## Density, density of states near the Fermi level and volume per atom of crystals of two elements, calculated values

The table lists the density, density of states near the Fermi level and volume per atom of 9 crystals of two elements, calculated with RPBE in SIESTA 5.4.2. Unlike the other columns, the mean atomic mass is determined by the formula alone.

```
crystal             density (g/cm³)  mean atomic mass (u)  DOS within 0.2 eV of the Fermi level (states/eV per atom)  volume per atom (Å³)
LaHg2 (P6/mmm)               11.143                 180.0                                                       0.84                26.828
NiW2 (fluorite)              14.437                 142.1                                                       1.33                16.347
GaBi (zinc blende)            6.518                 139.4                                                       0.12                35.500
WS3 (ReO3 type)               4.422                  70.0                                                       0.68                26.290
NbAl (I4_1/amd)               5.793                  59.9                                                       0.59                17.182
NbN (NiAs type)               8.117                  53.5                                                       0.21                10.936
Al2Cu3 (C2/m)                 6.104                  48.9                                                       0.21                13.307
VO2 (P4_2/mnm)                4.506                  27.6                                                       0.53                10.189
Si5C (P3m1)                   2.436                  25.4                                                       0.07                17.320
```

In general, the density of states near the Fermi level is higher where the mean atomic mass is higher, although the trend is not strict. The tendency does not hold for GaBi and VO2. Although GaBi has a higher mean atomic mass (139.4 u, against 27.6 u for VO2), its density of states near the Fermi level of 0.12 states/eV per atom is lower than the 0.53 states/eV per atom of VO2.